Volume per atom and density of crystals that contain nitrogen: calculated values

This table holds calculated volume per atom and density for 9 crystals that contain nitrogen. The calculations used PBEsol and were run in VASP 6.6.1. The mean atomic mass is fixed by the formula of each crystal, so it is not an output of the calculations.

| crystal | structure | mean atomic mass (u) | volume per atom (Å³) | density (g/cm³) |
|---|---|---|---|---|
| Be3WN4 | Cmmm | 33.36 | 7.8 | 7.1 |
| CrN2 | Pnnm | 26.67 | 8.3 | 5.3 |
| GaN | WC type | 41.87 | 9.9 | 7.0 |
| Mo3N4 | Pm-3m | 49.13 | 10.3 | 7.9 |
| Al7GaN8 | P3m1 | 23.17 | 10.6 | 3.6 |
| CdSiN2 | P-4m2 | 42.13 | 11.8 | 5.9 |
| MgH8C2S2N2O4 | P2_1/c | 11.19 | 12.4 | 1.5 |
| TaN | wurtzite | 97.48 | 12.8 | 12.6 |
| YN | rock salt | 51.46 | 14.3 | 6.0 |

The highest density in the table belongs to TaN (12.6 g/cm³), the lowest to MgH8C2S2N2O4 (1.5 g/cm³). Crystals with a higher mean atomic mass mostly have a higher density as well.

CdSiN2 does not follow this: its mean atomic mass is higher than that of Be3WN4 (42.13 u against 33.36 u), yet its density is lower (5.9 g/cm³ against 7.1 g/cm³). Although the atoms of CdSiN2 are heavier, it is less dense than Be3WN4. The reason is the volume per atom: 11.8 Å³ for CdSiN2 against 7.8 Å³ for Be3WN4.